The table below gives the minimum optical phonon frequency and volume per atom of 10 crystals that contain fluorine. All values were obtained from MACE-MPA-0 calculations carried out in MACE 0.3.16.

| crystal | structure | min. optical phonon at Γ (cm⁻¹) | volume per atom (Å³) |
|---|---|---|---|
| VF2 | rutile | 67.53 | 13.0 |
| TiInF4 | P-43m | -54.14 | 22.3 |
| LiCoF4 | P2_1/c | 73.66 | 11.7 |
| NiHgF3 | cubic perovskite | 49.11 | 13.5 |
| NiF2 | P4_2/mnm | 26.25 | 11.3 |
| CrGaF5 | Immm | -85.17 | 13.6 |
| InRuF4 | P-43m | 69.57 | 19.9 |
| LiCoF4 | I4_1/amd | -139.54 | 12.5 |
| Li2ZrF6 | P-31m | 154.68 | 11.8 |
| CaClF | P4/nmm | 125.51 | 17.4 |

Li2ZrF6 shows the highest minimum optical phonon frequency (154.68 cm⁻¹) and LiCoF4 (I4_1/amd) the lowest (-139.54 cm⁻¹). The data show no consistent trend linking the minimum optical phonon frequency to the volume per atom. The volume per atom of NiHgF3 (13.5 Å³) is close to that of CrGaF5 (13.6 Å³), whereas their minimum optical phonon frequencies differ appreciably (49.11 cm⁻¹ and -85.17 cm⁻¹).

Where a phonon frequency appears as negative in the table, it corresponds to an imaginary frequency. Such modes imply that the structure, as given, is not stable.